This file holds band gaps for 8 crystals that contain tellurium. The values come from LDA calculations run in PySCF. The structures used here come from an earlier relaxation with HSE06. The mean atomic mass is not a calculated result. It follows from the formula. Expect the LDA band gaps to be smaller than measured values in most cases.

| crystal | band gap (eV) | mean atomic mass (u) |
|---|---|---|
| CaCu2Te2 (P-3m1) | 1.0 | 84 |
| Ge2TeSe (R3m) | 0.5 | 88 |
| ZnTe (zinc blende) | 1.1 | 96 |
| AlCdSbTe (R3m) | 0.8 | 97 |
| Al2GaCd3Sb3Te3 (Cm) | 0.5 | 101 |
| CdAg2SnTe3S (P1) | 0.0 | 108 |
| CdAg2SnTe3S (Cm) | 0.0 | 108 |
| GaCdSbTe (R3m) | 0.0 | 108 |

Of the crystals listed, 5 contain cadmium. On average their band gap is 0.3 eV. The other crystals average 0.9 eV. The table shows a trend. Where the band gap is larger, the mean atomic mass is mostly lower. The trend does not hold for AlCdSbTe and Ge2TeSe. Band gap: 0.8 eV for AlCdSbTe, 0.5 eV for Ge2TeSe. Mean atomic mass: 97 u for AlCdSbTe, 88 u for Ge2TeSe. So AlCdSbTe has the larger band gap, but its mean atomic mass is higher.